**Maximum gap near the Fermi level and maximum atomic spin moment for a set of point defects in crystals that contain oxygen**

This section reports maximum gap near the Fermi level and maximum atomic spin moment of 14 point defects in crystals that contain oxygen, computed with PBE in SIESTA. All calculations used geometries relaxed beforehand with r2SCAN.

| crystal | crystal structure | defect | max. gap near the Fermi level (eV) | max. spin moment of an atom (μB) |
|---|---|---|---|---|
| Sc2Ti2O7 | C2/m | 25% Mg | 3.5 | 0.16 |
| LaYH6O6 | P-6 | H vacancy (site 2 of 2), cell of 27 atoms | 3.4 | 0.79 |
| ZrHf3O8 | Pmm2 | Hf vacancy (site 1 of 2), cell of 23 atoms | 3.4 | 0.75 |
| CaHClO | P6_3mc | 12.5% P | 3.0 | 0.68 |
| Ba3Zr2O7 | I4/mmm | Zr vacancy, cell of 23 atoms | 2.6 | 0.77 |
| Na6BrClO2 | Fm-3m | Se-doped, cell of 40 atoms | 2.2 | 0.22 |
| Ca2NbBiO6 | Amm2 | W-doped, cell of 40 atoms | 2.2 | 0.59 |
| ScInSi2O7 | C2 | Sn-doped, cell of 44 atoms | 2.2 | 0.37 |
| Mg2Sn3O8 | P6_3mc | Li-doped, cell of 26 atoms | 2.0 | 0.13 |
| MgO | wurtzite | 4.17% N | 2.0 | 0.68 |
| Na2SeO4 | Fddd | Se vacancy, cell of 27 atoms | 2.0 | 1.47 |
| MgZnO2 | P-6m2 | 12.5% N | 0.7 | 0.46 |
| In2O3 | Pbcn | N-doped, cell of 40 atoms | 0.6 | 0.68 |
| MgZn3O4 | P3m1 | 16.7% Ag | 0.4 | 0.57 |

Sorting the crystals by maximum atomic spin moment gives no systematic ordering of the maximum gap near the Fermi level. Averaged over the 4 crystals that contain magnesium, the maximum gap near the Fermi level is 1.3 eV, against 2.5 eV for the remaining crystals.